For 6 sheets that contain aluminium, the electron affinity and band gap were calculated in GPAW 26.7.0 at the HSE06@PBE level and are listed below. Prior to the calculations, each structure was relaxed with r2SCAN+D3(BJ).

```
crystal          form  electron affinity (eV)  band gap (eV)
AlGaTe2      2 layers                     3.5           1.98
AlSe         3 layers                     3.3           2.07
AlTe     single layer                     2.8           2.48
AlHO2        2 layers                     0.9           6.03
AlCl3        2 layers                     1.9           6.88
AlClO        2 layers                     1.4           7.48
```

- Of all entries, AlGaTe2 has the largest electron affinity at 3.5 eV, while AlHO2 has the smallest at 0.9 eV.
- As a general tendency, a larger band gap goes with a smaller electron affinity in this table.
- One exception: AlCl3 has the larger band gap (6.88 eV against 6.03 eV for AlHO2), yet its electron affinity (1.9 eV) is larger than that of AlHO2 (0.9 eV).